Crystals that contain nitrogen: maximum zone-centre phonon frequency without LO shift, Young's modulus, elastic constant C13 and minimum optical phonon frequency

This entry covers 8 crystals that contain nitrogen. Their maximum zone-centre phonon frequency without LO shift, Young's modulus, elastic constant C13 and minimum optical phonon frequency come from PBEsol calculations run in GPAW.

```
crystal   structure  max. phonon at Γ, no LO shift (cm⁻¹)  Young's modulus (GPa)  C13 (GPa)  min. optical phonon at Γ (cm⁻¹)
ZnGeN2          R3m                                 781.8                  200.7       86.7                            118.9
ScInN2         P3m1                                 562.4                  126.6      108.2                            122.0
MgGeN2          R3m                                 836.2                  178.8       62.0                            148.9
Al4SeCN2      I-42m                                 801.1                  210.2      112.1                            187.2
Ta2VN3        P-62m                                 722.2                  474.5      175.2                            194.6
AlN        wurtzite                                 712.8                  295.2      109.3                            233.2
MgGeN2        I-42d                                 750.3                  200.6      138.6                            247.6
MgSiN2        I-42d                                 865.4                  242.1      156.3                            291.5
```

The Young's modulus ranges from 126.6 GPa for ScInN2 up to 474.5 GPa for Ta2VN3. A higher Young's modulus tends to come with a higher elastic constant C13 in this table. It does not hold for AlN and MgGeN2 (I-42d). Here the crystal with the higher Young's modulus, AlN (295.2 GPa against 200.6 GPa), is also the one whose elastic constant C13 is lower (109.3 GPa against 138.6 GPa). Although the Young's modulus is almost the same for ZnGeN2 and MgGeN2 (I-42d), at 200.7 GPa and 200.6 GPa, the elastic constant C13 differs clearly: 86.7 GPa against 138.6 GPa.